Computed lattice parameter a, band gap and density for a set of crystals of space group P3m1 that contain chlorine

The following table contains calculated values of lattice parameter a, band gap and density for 8 crystals of space group P3m1 that contain chlorine. The calculations were carried out in VASP with r2SCAN.

| crystal | a (Å) | band gap (eV) | density (g/cm³) |
|---|---|---|---|
| NaAu2Br2Cl | 4.15 | 0.30 | 7.18 |
| Hg2PCl | 4.32 | 0.00 | 6.74 |
| Cu2AsCl | 3.39 | 0.00 | 5.77 |
| InAgAsCl | 4.29 | 0.73 | 4.93 |
| Cd2PCl | 4.33 | 0.00 | 4.30 |
| NaAgCl2 | 3.96 | 2.55 | 3.88 |
| MgCdAsCl | 4.41 | 0.00 | 3.66 |
| Zn2PCl | 3.95 | 0.00 | 3.64 |

The lattice parameter a ranges from 3.39 Å for Cu2AsCl to 4.41 Å for MgCdAsCl. From these values, no clear connection between lattice parameter a and band gap can be drawn. If NaAgCl2 is compared with Zn2PCl, almost equal values of lattice parameter a are found, 3.96 Å and 3.95 Å. The band gap is clearly different, though: 2.55 eV and 0.00 eV. The series Zn2PCl 3.95 Å, Cd2PCl 4.33 Å, Hg2PCl 4.32 Å shows that moving one element down its group of the periodic table does not always shift the lattice parameter a the same way.